Comparing elastic constant C33, density and maximum zone-centre phonon frequency without LO shift across crystals that contain antimony

The following table covers 10 crystals that contain antimony. It shows their calculated elastic constant C33, density and maximum zone-centre phonon frequency without LO shift, obtained with PBE in VASP.

```
crystal            C33 (GPa)  density (g/cm³)  max. phonon at Γ, no LO shift (cm⁻¹)
LaSb2As3 (P-6m2)      108.13              6.3                                   169
Zr2Co2BiSb (R3m)      202.88              9.0                                   238
K2Mg2BiSb (P4mm)       31.48              3.8                                   250
In2SbP (P3m1)          93.67              5.1                                   279
Zr2Co2SbP (R3m)       248.14              7.3                                   286
GaAlSb2 (P3m1)        102.55              4.7                                   306
Ga4SbAsP2 (P-42m)     101.58              4.7                                   318
Al3Ga2SbAs4 (R3m)     121.71              4.3                                   358
Ga3B2SbAs4 (R3m)      173.97              5.2                                   630
Li2TaSbO6 (P4/m)      445.53              5.9                                   838
```

Li2TaSbO6 has the highest elastic constant C33 in the table, 445.53 GPa. At the other end, K2Mg2BiSb has the lowest elastic constant C33, 31.48 GPa. On the whole, a higher elastic constant C33 goes with a higher density in this table. A few crystals may not follow this.

Not every pair fits. Compare Al3Ga2SbAs4 (elastic constant C33 121.71 GPa, density 4.3 g/cm³) with In2SbP (elastic constant C33 93.67 GPa, density 5.1 g/cm³). The elastic constant C33 is higher for Al3Ga2SbAs4, and yet the density is lower. A further exception comes from Ga3B2SbAs4 and LaSb2As3. Here Ga3B2SbAs4 has a higher elastic constant C33 of 173.97 GPa, while LaSb2As3 has 108.13 GPa. Even so, the density of Ga3B2SbAs4 is lower: 5.2 g/cm³ against 6.3 g/cm³.

As a rule, PBE overestimates volumes slightly. The densities it gives are then slightly too low.